**Crystals of space group P4/mmm that contain oxygen: maximum zone-centre phonon frequency without LO shift and mean nearest-neighbour distance**

This table gives maximum zone-centre phonon frequency without LO shift and mean nearest-neighbour distance for 11 crystals of space group P4/mmm that contain oxygen, all values calculated with PBE in VASP 6.6.1.

```
crystal     max. phonon at Γ, no LO shift (cm⁻¹)  mean nearest-neighbour distance (Å)
WMoO6                                        967                                1.912
Li2TaNbO6                                    885                                2.129
Mg2ZrHfO6                                    875                                2.205
CsHf2InO6                                    837                                2.213
Sr2Hf3PbO9                                   767                                2.238
NaLaZr2O6                                    745                                2.228
BaHf2SnO6                                    741                                2.250
KLaZr2O6                                     733                                2.239
RbLaZr2O6                                    724                                2.248
SrTi2PbO6                                    690                                2.136
Cs6IBrO2                                     233                                3.203
```

Cs6IBrO2 has the lowest maximum zone-centre phonon frequency without LO shift (233 cm⁻¹), and WMoO6 the highest (967 cm⁻¹). Crystals with a higher maximum zone-centre phonon frequency without LO shift generally have a smaller mean nearest-neighbour distance.

Although the maximum zone-centre phonon frequency without LO shift of Sr2Hf3PbO9 is higher than that of SrTi2PbO6 (767 cm⁻¹ against 690 cm⁻¹), its mean nearest-neighbour distance is larger (2.238 Å against 2.136 Å). In the series NaLaZr2O6 745 cm⁻¹, KLaZr2O6 733 cm⁻¹, RbLaZr2O6 724 cm⁻¹, where one element moves down a group of the periodic table, the maximum zone-centre phonon frequency without LO shift falls at each step.